Below are calculated values of longitudinal speed of sound, mean nearest-neighbour distance, lattice parameter c and estimated Vickers hardness for 8 crystals of space group P1 that contain nitrogen. The calculations used PET-MAD-S 1.6 in UPET 0.3.1.

| crystal | longitudinal speed of sound (km/s) | mean nearest-neighbour distance (Å) | c (Å) | estimated Vickers hardness (GPa) |
|---|---|---|---|---|
| Si2Ge3SnN8 | 8.2 | 1.7879 | 5.894 | 16 |
| Ga3In2AsN4 | 5.9 | 2.0519 | 6.000 | 10 |
| Al4B2P5N | 8.9 | 1.9429 | 6.119 | 11 |
| Al3GaPN3 | 8.7 | 1.9624 | 6.657 | 13 |
| Al7GaP4N4 | 8.7 | 2.0287 | 6.993 | 12 |
| Al5Ga3P4N4 | 7.8 | 2.0354 | 7.008 | 11 |
| Al3Ga5P4N4 | 7.2 | 2.0444 | 7.023 | 11 |
| AlIn5SbAs3PN | 4.4 | 2.3698 | 7.178 | 5 |

Sorting by mean nearest-neighbour distance roughly sorts by estimated Vickers hardness in the opposite direction. The match is not exact. Compare Al7GaP4N4 with Al4B2P5N. The mean nearest-neighbour distance of Al7GaP4N4 is larger, at 2.0287 Å versus 1.9429 Å. Its estimated Vickers hardness, at 12 GPa versus 11 GPa, is higher all the same. Of all entries, AlIn5SbAs3PN shows the largest mean nearest-neighbour distance (2.3698 Å). The smallest mean nearest-neighbour distance belongs to Si2Ge3SnN8 (1.7879 Å).